In this section we look at 20 crystals that contain ruthenium, whose longitudinal speed of sound and Poisson's ratio were calculated with PBEsol in the unnamed code and are given in the table below.

```
crystal,structure,longitudinal speed of sound (km/s),Poisson's ratio
Ti3Al2RuN2,P3m1,7.48,0.25
Al3CoNiRu,P4mm,7.05,0.26
Al3CuRu2,P4/mmm,6.60,0.26
Al6Ru,R-3,7.16,0.26
Al2RhRu,P4/mmm,6.83,0.26
Al3Ni2Ru,P4/mmm,6.88,0.27
TaAl2Ru3,P4/mmm,6.15,0.28
In3Ru2Pb,Pmma,4.26,0.29
CoRu,Cmcm,6.78,0.29
TiNbAl2Ru4,R-3m,6.58,0.30
Sc4AlRu3,Im-3m,5.84,0.31
ThRu3B2,P6/mmm,5.83,0.31
Zr2RuN,P6_3/mmc,6.17,0.32
CuRu3,Cu3Au type,6.13,0.32
AlRuWC,P-6m2,5.97,0.33
HfRu2Ge,P4/mmm,5.11,0.35
TiTaRuW,F-43m,5.08,0.35
HfRuN,P3m1,5.01,0.36
V7Ru,I4/mmm,6.39,0.37
PaInRu2,Heusler,4.20,0.44
```

The Poisson's ratio ranges from 0.25 for Ti3Al2RuN2 up to 0.44 for PaInRu2. We can see a general tendency here: where the Poisson's ratio is higher, the longitudinal speed of sound is mostly lower. The tendency does not hold for V7Ru and In3Ru2Pb. With a higher Poisson's ratio (0.37 against 0.29), V7Ru still has a higher longitudinal speed of sound (6.39 km/s against 4.26 km/s).